### Band gap, formation energy and volume per atom of crystals that contain oxygen

The following 12 crystals that contain oxygen were calculated with rev-vdW-DF2 in VASP, and the table reports their band gap, formation energy and volume per atom. The mean atomic mass requires no calculation beyond the chemical formula of each crystal.

| crystal | structure | band gap (eV) | mean atomic mass (u) | formation energy (eV/atom) | volume per atom (Å³) |
|---|---|---|---|---|---|
| TiSbO3 | P4mm | 0.0 | 44 | -2.1673 | 13.12 |
| TiPbSO2 | Pmm2 | 0.7 | 64 | -1.9520 | 16.37 |
| SnO2 | fluorite | 0.0 | 50 | -1.6738 | 11.10 |
| Sn3O4 | P2_1/c | 2.0 | 60 | -1.6147 | 16.79 |
| ZnGeO2 | Cmc2_1 | 1.3 | 43 | -1.3205 | 11.91 |
| Ge3SnO4 | Pm | 1.0 | 50 | -1.3024 | 16.73 |
| Cd3Sn5O8 | Fmm2 | 0.0 | 66 | -1.2107 | 17.66 |
| PbO | wurtzite | 1.8 | 112 | -1.0730 | 21.61 |
| GaAuO2 | R3m | 0.0 | 75 | -0.8046 | 13.56 |
| Cr4Te3Cl4O | Pmm2 | 0.0 | 62 | -0.6932 | 22.46 |
| Mn2As2CO2 | C2/m | 0.0 | 43 | -0.2839 | 16.22 |
| CuO2 | rutile | 0.0 | 32 | -0.2612 | 9.60 |

There is a general tendency for the mean atomic mass to increase along with the volume per atom, with some departures from it. The trend does not hold for Sn3O4 and GaAuO2. Although the volume per atom of Sn3O4 is larger (16.79 Å³ compared with 13.56 Å³), its mean atomic mass of 60 u is lower than the 75 u of GaAuO2. Of all entries, Cr4Te3Cl4O shows the largest volume per atom (22.46 Å³). At the other end stands CuO2, with 9.60 Å³. Not every crystal considered here is necessarily one that can be made, and calculations of this kind do not settle the question. Some exist only on paper.